Screening crystals that contain rubidium by volume per atom and effective hole mass

This screening covered 12 crystals that contain rubidium. Their volume per atom and effective hole mass were computed with PBE in VASP 6.6.1 and are collected in the table.

```json
[
  {"crystal": "Rb3AgAu2C6N6 (P-1)", "volume per atom (Å³)": 27.358, "hole mass (mₑ)": 2.117},
  {"crystal": "CsRbLu2Se4 (P-1)", "volume per atom (Å³)": 30.933, "hole mass (mₑ)": 0.406},
  {"crystal": "Rb2ScAgBr6 (Fm-3m)", "volume per atom (Å³)": 33.706, "hole mass (mₑ)": 0.688},
  {"crystal": "Rb3BrCl2 (P-3m1)", "volume per atom (Å³)": 33.757, "hole mass (mₑ)": 1.553},
  {"crystal": "Rb6IClO2 (P4/mmm)", "volume per atom (Å³)": 35.081, "hole mass (mₑ)": 1.029},
  {"crystal": "RbAu (CsCl type)", "volume per atom (Å³)": 36.939, "hole mass (mₑ)": 0.208},
  {"crystal": "RbAgS (I4/mmm)", "volume per atom (Å³)": 37.889, "hole mass (mₑ)": 1.396},
  {"crystal": "RbSnBr3 (cubic perovskite)", "volume per atom (Å³)": 40.362, "hole mass (mₑ)": 0.066},
  {"crystal": "CsRbCa2Y2Te6 (Amm2)", "volume per atom (Å³)": 41.446, "hole mass (mₑ)": 0.946},
  {"crystal": "Rb3Sb (Fm-3m)", "volume per atom (Å³)": 45.111, "hole mass (mₑ)": 0.885},
  {"crystal": "Cs4RbI3Br2 (P4/mmm)", "volume per atom (Å³)": 46.348, "hole mass (mₑ)": 1.293},
  {"crystal": "RbGeI3 (P2_1/m)", "volume per atom (Å³)": 46.354, "hole mass (mₑ)": 1.010}
]
```

Of all the crystals in the table, RbGeI3 has the largest volume per atom (46.354 Å³) and Rb3AgAu2C6N6 has the smallest volume per atom (27.358 Å³). Knowing the volume per atom of a crystal in this set tells us little about its effective hole mass. Compare Rb2ScAgBr6 (volume per atom 33.706 Å³, effective hole mass 0.688 mₑ) with Rb3BrCl2 (volume per atom 33.757 Å³, effective hole mass 1.553 mₑ). The volume per atom nearly agrees, while the effective hole mass does not.